Below are LDA results for 9 point defects in crystals that contain germanium. The calculations were run in CP2K 2026.2 and give the maximum gap near the Fermi level, substitution energy and change in volume per atom of each crystal.

| crystal | crystal structure | defect | max. gap near the Fermi level (eV) | substitution energy (eV) | change in volume (%) |
|---|---|---|---|---|---|
| Ge2SnTe2Se | P3m1 | S-doped, cell of 24 atoms | 0.24 | -0.098 | -0.921 |
| Si3Ge2 | Cm | P-doped, cell of 30 atoms | 0.40 | 0.297 | -0.733 |
| ZnCu2GeS4 | I-42m | Cd-doped, cell of 40 atoms | 0.48 | 0.597 | 1.354 |
| Si3Ge4Sn | Amm2 | Sb-doped, −2% biaxial strain in the (001) plane, cell of 32 atoms | 0.28 | 0.536 | -0.307 |
| Ge3N4 | Fd-3m | O-doped, cell of 28 atoms | 1.83 | -0.973 | 1.093 |
| GeBi2Te4 | R-3m | Ga-doped, cell of 28 atoms | 0.37 | -0.155 | -0.659 |
| Si7Ge | P3m1 | Sn-doped, cell of 32 atoms | 0.29 | 0.609 | 1.506 |
| Si2GeSn | P-4m2 | As-doped, cell of 32 atoms | 0.28 | 0.357 | -1.291 |
| SiGeO4 | Cmmm | Al-doped, cell of 24 atoms | 3.46 | 0.971 | 1.754 |

The maximum gap near the Fermi level of Al-doped SiGeO4 is the largest in this set, at 3.46 eV. At the other end, S-doped Ge2SnTe2Se has a maximum gap near the Fermi level of 0.24 eV. The change in volume per atom generally increases with the maximum gap near the Fermi level. This holds for most, though not necessarily all, of the crystals. An example against the trend is P-doped Si3Ge2. Its maximum gap near the Fermi level of 0.40 eV exceeds the 0.28 eV of Sb-doped Si3Ge4Sn. Its change in volume per atom of -0.733 % is nonetheless smaller than that of Sb-doped Si3Ge4Sn, which is -0.307 %. Defect energies are given for neutral defects. The reference for exchanged atoms is the pure elements.